### Table of maximum atomic spin moments for crystals of space group P-1 that contain oxygen

Values of maximum atomic spin moments are given for 6 crystals of space group P-1 that contain oxygen. They were obtained from r2SCAN calculations run in the unnamed plane-wave code. All calculations use structures previously relaxed with PBEsol. Mean atomic masses are derived from the formulas, not from the calculations.

```
crystal,mean atomic mass (u),max. spin moment of an atom (μB)
HfTi2VO8,37.76,0.8
Na2LiNi3O6,27.08,0.9
Nb2NiO6,37.83,1.6
NiP2O6,24.07,1.7
V2NiO6,28.51,1.5
Ta2NiO6,57.40,1.6
```

The maximum atomic spin moment ranges from 0.8 μB for HfTi2VO8 to 1.7 μB for NiP2O6. The maximum atomic spin moment does not follow the mean atomic mass in any consistent way here.